The following table holds the Poisson's ratio and volume per atom of 8 crystals of space group I-42m. Each value was obtained from a PET-OMat-S calculation in UPET.

| crystal | Poisson's ratio | volume per atom (Å³) |
|---|---|---|
| BeAl2SiN4 | 0.2182 | 9.588 |
| AlGaIn10N12 | 0.2931 | 15.186 |
| BeAl2SiP4 | 0.2274 | 18.868 |
| BeAl2SiAs4 | 0.2265 | 21.466 |
| GaCu2AgSe4 | 0.3995 | 23.013 |
| Ga2NiSe4 | 0.2968 | 24.191 |
| Mg2GaCuSe4 | 0.3189 | 24.692 |
| Cu3SbTe4 | 0.3694 | 28.564 |

At 0.3995, the Poisson's ratio of GaCu2AgSe4 is the highest in the table. At the other end stands BeAl2SiN4, with 0.2182. On the whole, the crystals with the larger volume per atom are also those with the higher Poisson's ratio. BeAl2SiAs4 and AlGaIn10N12 form an exception. The volume per atom of BeAl2SiAs4 (21.466 Å³) is larger than that of AlGaIn10N12 (15.186 Å³). Even so, the Poisson's ratio of BeAl2SiAs4 (0.2265) is lower than that of AlGaIn10N12 (0.2931). A further exception appears when Mg2GaCuSe4 is compared with GaCu2AgSe4. Here Mg2GaCuSe4 shows the larger volume per atom (24.692 Å³ against 23.013 Å³). Yet its Poisson's ratio of 0.3189 is lower than the 0.3995 found for GaCu2AgSe4. The 3 crystals that contain beryllium have a mean Poisson's ratio of 0.2240. The others average 0.3355.